Formation energy, density and mean nearest-neighbour distance of crystals of space group C2/m

I calculated the formation energy, density and mean nearest-neighbour distance of 19 crystals of space group C2/m with PET-OMat-S, using UPET 0.3.1, and the table lists the results.

```
crystal     formation energy (eV/atom)  density (g/cm³)  mean nearest-neighbour distance (Å)
Sr2CN2Cl2                       -1.720            3.124                                2.148
Sc2BN3                          -1.135            3.721                                1.772
Al3Cu                           -0.054            3.998                                2.674
Al5InN6                         -0.911            4.995                                2.013
CaLa5                            0.028            5.350                                3.697
Al2CuAg2                        -0.070            7.106                                2.726
MgAg2                           -0.140            7.211                                2.865
In4Cu                            0.078            7.302                                2.968
SnPb4Te3S2                      -0.407            7.320                                3.039
ZrNbN2                          -1.383            7.603                                2.229
Ni5Te8                          -0.222            7.803                                2.603
Ni3Sb4                          -0.143            8.328                                2.603
ZrRuN2                          -0.785            8.532                                2.165
TiGa6W                          -0.127            8.635                                2.683
TaAs2                           -0.411            9.966                                2.632
Hf2VC3                          -0.742           10.804                                2.191
Ta3Nb2C5                        -0.599           11.575                                2.228
Ta2NbC3                         -0.606           12.019                                2.225
TaW7                            -0.051           18.602                                2.761
```

On the whole, the mean nearest-neighbour distance is larger where the formation energy is higher. The tendency does not hold for Al3Cu and SnPb4Te3S2: with -0.054 eV/atom the formation energy of Al3Cu is higher than the -0.407 eV/atom of SnPb4Te3S2, while the mean nearest-neighbour distance of Al3Cu, 2.674 Å, is smaller than that of SnPb4Te3S2, 3.039 Å.

Taking only the 5 crystals that contain nitrogen, I get a mean formation energy of -1.187 eV/atom. For the rest the mean is -0.248 eV/atom. Of the crystals listed, In4Cu has the highest formation energy, 0.078 eV/atom, and Sr2CN2Cl2 the lowest, -1.720 eV/atom.